**Calculated formation energy and volume per atom of crystals that contain cadmium**

For this exercise we computed the formation energy and volume per atom of 13 crystals that contain cadmium with MACE-MPA-0, using MACE, and collected the results in the following table.

| crystal | structure | formation energy (eV/atom) | volume per atom (Å³) |
|---|---|---|---|
| Cd3Se2S | Imm2 | -0.64 | 28.862 |
| Zn2CdO3 | I-4m2 | -1.41 | 13.793 |
| CaZn6CdS8 | P-42m | -0.89 | 22.170 |
| Zn6Cd2Se3S5 | P3m1 | -0.72 | 22.933 |
| MgZnCd2Te4 | Cm | -0.58 | 34.447 |
| MnCdTe2 | R3m | -0.32 | 34.924 |
| Al2CdBi2 | Cmmm | 0.23 | 27.565 |
| MgCdHg4O6 | P3m1 | -0.83 | 17.280 |
| Ba4Zn3CdSe4O4 | Pm | -1.67 | 23.745 |
| MgCd2SnO4 | P4mm | -1.41 | 14.665 |
| BaCdAs2O7 | P-1 | -1.83 | 15.482 |
| CsLuCdSe3 | Cmcm | -1.35 | 32.025 |
| Mg2ZnCdO4 | C2/m | -1.99 | 10.923 |

The formation energy is highest for Al2CdBi2, at 0.23 eV/atom, and lowest for Mg2ZnCdO4, at -1.99 eV/atom. Crystals with a higher formation energy tend to have a larger volume per atom as well. Not every pair follows the trend. Compare Zn6Cd2Se3S5 and CsLuCdSe3: the formation energy is -0.72 eV/atom for Zn6Cd2Se3S5 and -1.35 eV/atom for CsLuCdSe3, while the volume per atom is 22.933 Å³ and 32.025 Å³, so here the volume per atom is smaller for the crystal whose formation energy is higher. Compare also MgCdHg4O6 with Ba4Zn3CdSe4O4. Although MgCdHg4O6 has the higher formation energy, -0.83 eV/atom as opposed to -1.67 eV/atom, the volume per atom of MgCdHg4O6 is smaller: 17.280 Å³ against 23.745 Å³ for Ba4Zn3CdSe4O4. The 6 crystals that contain oxygen have a mean formation energy of -1.52 eV/atom, while the others average -0.61 eV/atom. These results do not establish that every crystal listed can be made, and some of them exist only on paper.